I run PBEsol0 calculations in VASP for 17 crystals that contain indium, and the table shows the resulting minimum direct gaps. Before these calculations, r2SCAN serves to relax the crystal structures. No calculation goes into the mean atomic mass. The formula fixes it.

<table>
<tr><th>crystal</th><th>mean atomic mass (u)</th><th>minimum direct gap (eV)</th></tr>
<tr><td>In3BN4 (P3m1)</td><td>51.4</td><td>1.77</td></tr>
<tr><td>AlIn4As5 (R3m)</td><td>86.1</td><td>1.09</td></tr>
<tr><td>GaIn3N4 (P3m1)</td><td>58.8</td><td>1.63</td></tr>
<tr><td>Sc5InN6 (P4/mmm)</td><td>35.3</td><td>1.79</td></tr>
<tr><td>AlIn4P5 (R3m)</td><td>64.1</td><td>2.25</td></tr>
<tr><td>GaInO3 (R-3)</td><td>46.5</td><td>4.19</td></tr>
<tr><td>ScAlIn2N4 (Cm)</td><td>44.7</td><td>3.14</td></tr>
<tr><td>MgGaInO4 (R3m)</td><td>39.0</td><td>4.47</td></tr>
<tr><td>YScIn4N6 (Cm)</td><td>56.4</td><td>3.09</td></tr>
<tr><td>GaIn5As6 (P-4m2)</td><td>91.1</td><td>1.05</td></tr>
<tr><td>In3AsP2 (Imm2)</td><td>80.2</td><td>1.52</td></tr>
<tr><td>ScIn3N4 (P3m1)</td><td>55.7</td><td>2.15</td></tr>
<tr><td>Al3GaInP5 (R3m)</td><td>42.0</td><td>2.84</td></tr>
<tr><td>LiInO2 (R-3m)</td><td>38.4</td><td>4.72</td></tr>
<tr><td>AlIn4Sb5 (R3m)</td><td>109.5</td><td>0.84</td></tr>
<tr><td>AlInO3 (R-3)</td><td>38.0</td><td>5.18</td></tr>
<tr><td>Sc2In2N3F3 (C2)</td><td>41.9</td><td>3.79</td></tr>
</table>

- The minimum direct gap ranges from 0.84 eV for AlIn4Sb5 up to 5.18 eV for AlInO3.
- I see a tendency for the minimum direct gap to be smaller in crystals whose mean atomic mass is higher.
- GaInO3 and Sc5InN6 go against this: GaInO3 has the higher mean atomic mass (46.5 u against 35.3 u), yet its minimum direct gap is larger, 4.19 eV against 1.79 eV.
- The crystals that contain oxygen (4 of them) have a mean minimum direct gap of 4.64 eV, the others one of 2.07 eV.
- Take AlIn4P5 2.25 eV, AlIn4As5 1.09 eV, AlIn4Sb5 0.84 eV: one element moves down its group, and each step lowers the minimum direct gap.